# Results for point defects in crystals that contain arsenic: outward shift of the neighbours, maximum shift of a host atom and defect formation energy

The table below lists the outward shift of the neighbours, maximum shift of a host atom and defect formation energy of 16 point defects in crystals that contain arsenic. I calculated all values with SevenNet-l3i5 in SevenNet.

| crystal | crystal structure | defect | mean outward shift of neighbours (Å) | max. shift of a host atom (Å) | defect formation energy (eV) |
|---|---|---|---|---|---|
| NiAs | NiAs type | Ni vacancy, cell of 31 atoms | −0.032 | 0.065 | 0.691 |
| Al3In2Sb4As | R3m | Sb-on-Al antisite (site 1 of 3), cell of 30 atoms | 0.208 | 0.336 | 1.378 |
| AlGaBAs3 | P3m1 | Al-on-Ga antisite, cell of 24 atoms | −0.003 | 0.016 | −0.344 |
| In8As7P | R3 | As-on-In antisite (site 1 of 4), cell of 32 atoms | −0.144 | 0.297 | 0.608 |
| Al5GaAsP5 | Pmm2 | P-on-Al antisite (next to 1 As and 3 P), cell of 24 atoms | 0.020 | 0.078 | 2.244 |
| LiCoAs | P4/nmm | Li vacancy, cell of 23 atoms | −0.006 | 0.047 | 1.134 |
| AlGa6SbAs6 | Cm | Sb-on-Ga antisite (site 3 of 6), cell of 28 atoms | 0.181 | 0.212 | 1.431 |
| BaNaCeAsO6 | F-43m | Ce-on-Ba antisite, cell of 40 atoms | −0.097 | 0.335 | −0.927 |
| Al3Ga5As8 | P3m1 | Ga-on-Al antisite (site 3 of 3), cell of 48 atoms | 0.006 | 0.007 | 0.324 |
| BaZnAsF | P4/nmm | F vacancy, cell of 31 atoms | 0.164 | 0.180 | 5.128 |
| Al6SbAsP4 | Cm | P vacancy (site 4 of 4), cell of 35 atoms | −0.102 | 0.490 | 3.855 |
| Na3Sc3Ag6As4P2 | P321 | P vacancy, cell of 35 atoms | 0.012 | 0.271 | 2.160 |
| AlGa2As3 | P3m1 | Ga-on-As antisite (next to 1 Al and 3 Ga), cell of 54 atoms | −0.024 | 0.035 | 1.622 |
| CoAs2 | P2_1/c | Co vacancy, cell of 35 atoms | −0.072 | 0.235 | 1.850 |
| Cu6Hg3As4S12 | R3 | As vacancy (site 2 of 2), cell of 24 atoms | −0.025 | 0.240 | 1.410 |
| Ga2SbAs | R3m | Sb-on-As antisite, cell of 28 atoms | 0.121 | 0.132 | 0.400 |

I looked for a connection between the maximum shift of a host atom and the outward shift of the neighbours but see none that is clear. Nearly the same maximum shift of a host atom does not mean the same outward shift of the neighbours here: the Sb-on-Al antisite in Al3In2Sb4As has 0.336 Å and 0.208 Å, the Ce-on-Ba antisite in BaNaCeAsO6 has 0.335 Å and −0.097 Å. The 4 crystals that contain antimony have a mean outward shift of the neighbours of 0.102 Å. For the others the mean is −0.017 Å. Among these crystals, the outward shift of the neighbours of the Sb-on-Al antisite in Al3In2Sb4As is largest, at 0.208 Å, while that of the As-on-In antisite in In8As7P is smallest, at −0.144 Å.

The defects are neutral, and their energies are for atoms exchanged with the pure elements.